Debye temperature and shear modulus of crystals that contain tantalum

Each row is one of 11 crystals that contain tantalum. The columns give the Debye temperature and shear modulus. These are calculated values, obtained with PBE in GPAW.

| crystal | structure | elastic Debye temperature (K) | shear modulus (GPa) |
|---|---|---|---|
| TaAs | NiAs type | 368.7 | 101.63 |
| TiTaW2 | P4/mmm | 276.0 | 65.75 |
| TaNbB2 | P4/mmm | 574.9 | 161.96 |
| HfTa2C3 | P-3m1 | 577.2 | 215.18 |
| ScTaPd2Sn2 | R3m | 294.9 | 53.38 |
| ZrTa2B6 | R-3m | 717.4 | 214.99 |
| TaNbP2 | Pc | 479.8 | 116.59 |
| Ta2NbB6 | R-3m | 699.8 | 206.31 |
| ZrTaSi2 | Pmmm | 373.2 | 66.84 |
| Ta2CoMo | Heusler | 345.8 | 92.24 |
| TaCo2Ru | P4/mmm | 448.8 | 129.91 |

In most cases, the Debye temperature is higher where the shear modulus is higher. This is a tendency, not a rule. One exception is TaAs. It has a higher shear modulus than ZrTaSi2 (101.63 GPa against 66.84 GPa), but its Debye temperature is lower (368.7 K against 373.2 K). The highest Debye temperature belongs to ZrTa2B6 (717.4 K). The lowest Debye temperature belongs to TiTaW2 (276.0 K).